### The substitution energy, change in volume per atom and maximum gap near the Fermi level of sulfur-doped crystals

Here we look at 9 sulfur-doped crystals. For each one, the table gives the substitution energy, change in volume per atom and maximum gap near the Fermi level, calculated with PBEsol using GPAW.

| crystal | crystal structure | defect | substitution energy (eV) | change in volume (%) | max. gap near the Fermi level (eV) |
|---|---|---|---|---|---|
| Al2AsP | R3m | S-doped, +1.2% biaxial strain in the (0001) plane, cell of 28 atoms | -0.094 | -0.872 | 1.3 |
| Al4GaAs5 | Imm2 | S-doped, cell of 30 atoms | 0.133 | -0.758 | 1.3 |
| GaAlAs2 | Cm | S-doped, cell of 32 atoms | 0.133 | -0.118 | 0.9 |
| SiGe | I-4m2 | S-doped, −0.8% biaxial strain in the (001) plane, cell of 30 atoms | 1.056 | 0.368 | 0.3 |
| CsICl2 | R-3m | S-doped, cell of 32 atoms | 1.883 | -1.440 | 1.6 |
| Sr2H2BrCl | P4mm | S-doped, cell of 24 atoms | 2.784 | 0.074 | 2.7 |
| KI | Immm | S-doped, −2.25% biaxial strain in the (110) plane, cell of 32 atoms | 2.820 | -0.450 | 3.3 |
| Rb2ICl | P4/mmm | S-doped, cell of 32 atoms | 3.153 | 0.115 | 3.0 |
| Cs2BrCl | P4/mmm | S-doped, +1.2% biaxial strain in the (001) plane, cell of 32 atoms | 3.241 | 0.114 | 3.7 |

Crystals with a larger maximum gap near the Fermi level mostly have a higher substitution energy as well. S-doped Al2AsP and S-doped SiGe go against this. With 1.3 eV, S-doped Al2AsP has the larger maximum gap near the Fermi level (for S-doped SiGe it is 0.3 eV), but the substitution energy of S-doped Al2AsP, -0.094 eV, is lower than that of S-doped SiGe, 1.056 eV. The 4 crystals that contain chlorine have a mean maximum gap near the Fermi level of 2.8 eV. For the others, the mean is 1.4 eV. All defects here are neutral, and their energies are for atoms exchanged with the pure elements.